### A survey of ionisation energy and minimum direct gap in films with (001) faces

Using VASP with LAK, the ionisation energy and minimum direct gap were calculated for 11 films with (001) faces, and the results are gathered in the table. The crystal structures had been relaxed beforehand with PBEsol.

| crystal | crystal structure | film | ionisation energy (eV) | minimum direct gap (eV) |
|---|---|---|---|---|
| ScInN2(001) | I4_1/amd | 6.8 Å | 3.93 | 1.25 |
| LiI(001) | rock salt | 8.9 Å | 6.30 | 5.24 |
| KSbO2(001) | C2/c | 11.5 Å | 4.63 | 2.31 |
| LiAlO2(001) | P4_12_12 | 4.7 Å | 6.43 | 4.02 |
| PbS(001) | rock salt | 8.8 Å | 4.55 | 1.39 |
| AgP2(001) | P2_1/c | 14.2 Å | 5.37 | 0.64 |
| ScAlN2(001) | I4_1/amd | 8.4 Å | 3.99 | 2.03 |
| PbTe(001) | rock salt | 9.7 Å | 4.50 | 1.00 |
| SnF2(001) | P4_12_12 | 10.2 Å | 5.62 | 3.15 |
| CsSbO2(001) | C2/c | 9.4 Å | 4.55 | 2.78 |
| BiAsO4(001) | I4_1/a | 11.6 Å | 7.62 | 3.45 |

The minimum direct gap and the ionisation energy tend to rise together, with a larger minimum direct gap generally accompanied by a higher ionisation energy. Still, there are departures from the trend, such as ScAlN2(001) and AgP2(001). Here ScAlN2(001) has the larger minimum direct gap, at 2.03 eV against 0.64 eV, while its ionisation energy is lower, at 3.99 eV against 5.37 eV.